The table lists 10 crystals of space group P3m1 with their shear modulus, Debye temperature and elastic constant C12. All values come from PET-OMat-S calculations run in UPET.

| crystal | shear modulus (GPa) | elastic Debye temperature (K) | C12 (GPa) |
|---|---|---|---|
| ZnCd3Te2Se2 | 16 | 181.7 | 31.86 |
| Cd4Hg2Se5S | 15 | 172.3 | 37.69 |
| Zr3HfAl2C2 | 86 | 468.6 | 69.38 |
| MgCdCu2O4 | 25 | 315.6 | 92.10 |
| Al3NiCuRu | 31 | 315.9 | 113.03 |
| Al3CoNiRu | 88 | 519.5 | 118.23 |
| Zr2TiMoN4 | 131 | 637.9 | 119.55 |
| HfMoN2 | 147 | 535.9 | 122.57 |
| FeNi2Ir3 | 120 | 387.1 | 176.59 |
| Ta2W3MoN6 | 53 | 303.6 | 193.79 |

The shear modulus and the Debye temperature tend to move together. A higher shear modulus usually comes with a higher Debye temperature. There can be exceptions. Not every pair follows this. For HfMoN2, the shear modulus is 147 GPa, above the 131 GPa of Zr2TiMoN4. But the Debye temperature of HfMoN2 is 535.9 K, which is lower than the 637.9 K of Zr2TiMoN4.

HfMoN2 has the highest shear modulus here, 147 GPa. Cd4Hg2Se5S has the lowest, 15 GPa. Now split the table. 3 crystals contain cadmium. Their mean shear modulus is 19 GPa. The others average 94 GPa.